## Mean nearest-neighbour distance and density across crystals that contain germanium

Below are mean nearest-neighbour distance and density of 6 crystals that contain germanium. None of the values is measured. They were computed in CP2K with PBE+D3(BJ). Mean atomic mass is derived from the formula. It is not an output of the calculations.

| crystal | mean nearest-neighbour distance (Å) | density (g/cm³) | mean atomic mass (u) |
|---|---|---|---|
| Cu2GeSe3 (Cm) | 2.39 | 5.506 | 73 |
| ZnGeAs2 (I-42d) | 2.45 | 5.243 | 72 |
| Ca3GeO (Imma) | 2.51 | 3.308 | 42 |
| Rb2GeF6 (Fm-3m) | 2.11 | 3.659 | 40 |
| GeO2 (I4_1/amd) | 1.89 | 5.392 | 35 |
| GeO2 (P6_422) | 1.75 | 3.483 | 35 |

The trend is positive. A higher mean atomic mass usually comes with a larger mean nearest-neighbour distance. Cu2GeSe3 goes against this trend. Its mean atomic mass is higher than that of Ca3GeO, 73 u against 42 u. Yet its mean nearest-neighbour distance is smaller, 2.39 Å against 2.51 Å. For mean nearest-neighbour distance, Ca3GeO leads with 2.51 Å. GeO2 (P6_422) comes last with 1.75 Å.